Results for point defects in crystals that contain aluminium: outward shift of the neighbours and maximum shift of a host atom

Below: outward shift of the neighbours and maximum shift of a host atom for 17 point defects in crystals that contain aluminium, as calculated with SevenNet-l3i5 in SevenNet 0.13.0.

| crystal | crystal structure | defect | mean outward shift of neighbours (Å) | max. shift of a host atom (Å) |
|---|---|---|---|---|
| Al3In3Sb4P2 | P3m1 | In vacancy (next to 4 Sb), cell of 35 atoms | -0.40 | 0.43 |
| Al2InN3 | P3m1 | In vacancy (site 2 of 2), cell of 35 atoms | 0.04 | 0.30 |
| Al2AsP | R3m | Al vacancy (next to 1 As and 3 P), cell of 27 atoms | -0.17 | 0.29 |
| AlGa2Sb3 | I-4m2 | Al vacancy, −1% biaxial strain in the (001) plane, cell of 29 atoms | -0.29 | 0.29 |
| Al3Ga2Sb4As | R3m | Al vacancy (site 1 of 3), cell of 29 atoms | -0.28 | 0.29 |
| AlInAsP | Pm | In-on-As antisite (site 2 of 3), cell of 24 atoms | 0.16 | 0.26 |
| YSc2AlN4 | C2/m | Y-on-Al antisite, cell of 32 atoms | 0.15 | 0.17 |
| AlGa2In3N6 | P3m1 | In-on-Ga antisite (site 2 of 2), cell of 36 atoms | 0.16 | 0.17 |
| Ti2AlCu | Pmmm | Ti-on-Cu antisite, cell of 32 atoms | 0.05 | 0.14 |
| AlIn6As7 | I-4m2 | As-on-In antisite (site 2 of 3), cell of 28 atoms | -0.11 | 0.11 |
| Al2CoRu | P4/mmm | Al-on-Co antisite, cell of 32 atoms | 0.10 | 0.10 |
| Ta2Al5Ag | P4/mmm | Ta-on-Al antisite (next to 8 Al and 4 Ta), cell of 32 atoms | 0.02 | 0.09 |
| AlGaInN3 | P3m1 | Ga-on-Al antisite (site 2 of 2), cell of 36 atoms | 0.07 | 0.07 |
| AlCu3 | Fm-3m | Al-on-Cu antisite (next to 8 Cu), cell of 32 atoms | -0.01 | 0.05 |
| AlP | wurtzite | P-on-Al antisite, cell of 36 atoms | -0.02 | 0.05 |
| Al4Ga3AsP6 | R3m | Al-on-Ga antisite (next to 1 As and 3 P), cell of 42 atoms | -0.01 | 0.02 |
| Al2Ga4InSb7 | R3m | Ga-on-Al antisite (site 1 of 2), cell of 42 atoms | -0.01 | 0.02 |

The 4 crystals that contain antimony had a mean outward shift of the neighbours of -0.24 Å. The others had a mean of 0.03 Å. Comparing the maximum shift of a host atom with the outward shift of the neighbours gave no clear pattern for this set.